Calculated surface energy and mean nearest-neighbour distance of films with (100) faces that contain germanium

Using the unnamed code with r2SCAN, I obtained surface energy and mean nearest-neighbour distance for 9 films with (100) faces that contain germanium. These are listed in the table.

```
crystal        crystal structure    film  surface energy (J/m²)  mean nearest-neighbour distance (Å)
NiGe(100)                   Pnma   8.0 Å                   1.95                                 2.34
Ru2SiGe(100)                P2_1   4.8 Å                   1.81                                 2.41
SiGeN2O(100)                P2_1  19.1 Å                   1.83                                 1.68
NiPdGe2(100)              Pmn2_1  14.3 Å                   1.36                                 2.39
IrGeP(100)                Pmn2_1  10.1 Å                   1.75                                 2.34
BaIrGe(100)               P4/nmm   4.2 Å                   0.85                                 2.62
CoIrSiGe(100)               P2_1  14.1 Å                   1.27                                 2.36
Sc5GeTe4(100)               I4/m  13.7 Å                   0.83                                 2.76
GeSn4Te5(100)                 I4  14.7 Å                   0.23                                 2.90
```

On the whole, a larger mean nearest-neighbour distance goes with a lower surface energy in this table. An exception is Ru2SiGe(100): its mean nearest-neighbour distance (2.41 Å) is larger than that of CoIrSiGe(100) (2.36 Å), yet its surface energy (1.81 J/m²) is higher than that of CoIrSiGe(100) (1.27 J/m²). Of all the crystals, NiGe(100) has the highest surface energy, at 1.95 J/m², and GeSn4Te5(100) has the lowest, at 0.23 J/m².